### A comparison of band gaps among crystals of four elements

Using PW91 calculations run in FLEUR MaX-R8.1, the band gaps were determined for 12 crystals of four elements. The results are shown below. Structural relaxation had been carried out with PBE before the properties were calculated. Of the quantities in the table, the mean atomic mass is the one that follows from the formula rather than from a calculation.

| crystal | structure | band gap (eV) | mean atomic mass (u) |
|---|---|---|---|
| LaAl2BiO6 | P4/mmm | 2.902 | 49.78 |
| YBe2N2Cl | P-6m2 | 1.109 | 28.40 |
| AlGa2AsP2 | P3m1 | 1.133 | 50.55 |
| YAgSO | I-4m2 | 0.000 | 61.21 |
| Ta2Nb2CN3 | P3m1 | 0.000 | 75.22 |
| Ba2SrZr3O9 | P-3m1 | 3.206 | 52.00 |
| ZrMnOsW | I-4m2 | 0.000 | 130.06 |
| LaYAl2O6 | P4/mmm | 3.144 | 37.78 |
| CuAuPtSn | F-43m | 0.000 | 143.58 |
| ZnCdSeS | P3m1 | 0.572 | 72.21 |
| ScBiSeO2 | I4mm | 1.257 | 72.98 |
| Hg2Sn2TeS3 | Pmmm | 0.000 | 107.80 |

In these crystals, a higher mean atomic mass generally goes along with a smaller band gap. The trend does not hold for every pair. For Ba2SrZr3O9 the mean atomic mass is 52.00 u, higher than the 28.40 u of YBe2N2Cl, but the band gap of Ba2SrZr3O9 is 3.206 eV, which is larger than the 1.109 eV found for YBe2N2Cl. Although the mean atomic mass of LaAl2BiO6 (49.78 u) is close to that of AlGa2AsP2 (50.55 u), the band gap is 2.902 eV for the one and 1.133 eV for the other. The 3 crystals that contain aluminium have a mean band gap of 2.393 eV, while the mean for the remaining crystals is 0.683 eV.